Densities of states near the Fermi level for crystals of space group C2/m

For 11 crystals of space group C2/m, the densities of states near the Fermi level were calculated with SCAN in VASP 6.6.1. The values are given below. Geometries: relaxed earlier with PBEsol. The mean atomic mass requires no calculation beyond the formula.

| crystal | mean atomic mass (u) | DOS within 0.2 eV of the Fermi level (states/eV per atom) |
|---|---|---|
| BiAs6 | 94.07 | 0.443 |
| TaW7 | 183.48 | 0.374 |
| TiO | 31.93 | 0.345 |
| Cr2CuS4 | 42.25 | 0.365 |
| AlRuBi2O6 | 64.20 | 0.404 |
| ZnIn | 90.10 | 0.302 |
| InAg | 111.34 | 0.346 |
| BiSb6 | 134.22 | 0.488 |
| IrRu | 146.64 | 0.837 |
| Zr2NbTe6 | 115.66 | 0.508 |
| Li4HgGeO4 | 36.50 | 0.156 |

The density of states near the Fermi level of IrRu, 0.837 states/eV per atom, is the highest density of states near the Fermi level in the table. At the other end stands Li4HgGeO4 with 0.156 states/eV per atom. As a rule, the mean atomic mass rises with the density of states near the Fermi level in this table.

AlRuBi2O6 and InAg run against this. AlRuBi2O6 has the higher density of states near the Fermi level (0.404 states/eV per atom against 0.346 states/eV per atom), but its mean atomic mass, 64.20 u, is lower than the 111.34 u of InAg. The tendency is also not followed by Zr2NbTe6 when compared with TaW7. Although a higher density of states near the Fermi level is recorded for Zr2NbTe6 (0.508 states/eV per atom, against 0.374 states/eV per atom for TaW7), its mean atomic mass of 115.66 u is lower than that of TaW7, which is 183.48 u. Split by whether they contain oxygen, the crystals give mean densities of states near the Fermi level of 0.302 states/eV per atom (3 crystals) and 0.458 states/eV per atom (the rest). For TiO and InAg, the densities of states near the Fermi level nearly coincide at 0.345 states/eV per atom and 0.346 states/eV per atom, whereas the mean atomic mass is 31.93 u for TiO and 111.34 u for InAg.